Project table of crystals of three elements with minimum direct gaps

This table holds the minimum direct gaps for 11 crystals of three elements. None of it is measured: the numbers were computed with HSE06@PBE, using GPAW. The atomic positions and cell shapes used here were obtained earlier with PBE. Unlike the other columns, the mean atomic mass is simply worked out from the formula.

```
crystal          minimum direct gap (eV)  mean atomic mass (u)
KNaF2 (R-3m)                         8.1                  25.0
Na4H3F (P4/mmm)                      5.8                  14.2
ZrHfO4 (Cmmm)                        5.6                  55.6
CsKBr2 (R-3m)                        5.3                  83.0
GeSnO4 (F-43m)                       3.7                  42.6
Tl3ICl2 (P-6m2)                      2.7                 135.2
Mg3CdS4 (Pm-3m)                      2.2                  39.2
AlAgSe2 (I-42d)                      2.1                  73.2
MgSiP2 (I-42d)                       2.0                  28.6
GaBP2 (R3m)                          2.0                  35.6
LiInS2 (R3m)                         1.6                  46.5
```

Do not look for a trend between the mean atomic mass and the minimum direct gap here, because the table does not show one. No crystal in the table has a minimum direct gap above that of KNaF2 (8.1 eV) or below that of LiInS2 (1.6 eV).